Crystals with the zinc-blende structure: density, Poisson's ratio and lattice parameter a

The following table gathers 10 crystals with the zinc-blende structure, together with their density, Poisson's ratio and lattice parameter a as calculated at the WC level in SIESTA 5.4.2.

| crystal | density (g/cm³) | Poisson's ratio | a (Å) |
|---|---|---|---|
| AlP | 2.3 | 0.271 | 5.4959 |
| SiC | 3.2 | 0.163 | 4.3824 |
| SiGe | 3.8 | 0.215 | 5.5842 |
| InP | 4.7 | 0.293 | 5.9164 |
| InAs | 5.5 | 0.300 | 6.1251 |
| CdSe | 5.7 | 0.376 | 6.0632 |
| ZnO | 5.7 | 0.385 | 4.5562 |
| CdTe | 5.8 | 0.367 | 6.5047 |
| CdO | 6.5 | 0.431 | 5.0720 |
| HgSe | 7.8 | 0.407 | 6.1992 |

As for the density, the two ends of the range are marked by HgSe with 7.8 g/cm³ and by AlP with 2.3 g/cm³. There is a general tendency in the table for the Poisson's ratio to increase as the density increases. Contrary to this tendency, CdTe has a higher density than ZnO (5.8 g/cm³ against 5.7 g/cm³), while its Poisson's ratio is lower (0.367 against 0.385).